We begin with a table of 7 crystals of space group P1 and their lattice parameter a and band gap. The values come from calculations with PW91, carried out in SIESTA.

| crystal | a (Å) | band gap (eV) |
|---|---|---|
| La12Mg2InPb | 6.8551 | 0.0 |
| SiSn6Pb5 | 4.7446 | 0.0 |
| SnO2 | 5.7372 | 2.2 |
| Si2GeSnO8 | 4.9698 | 2.7 |
| GeO2 | 5.1430 | 3.4 |
| TiO2 | 5.5336 | 3.6 |
| SiO2 | 4.9497 | 6.3 |

For these crystals the lattice parameter a does not follow the band gap in any clear way. Measured band gaps are usually larger than those calculated with PW91.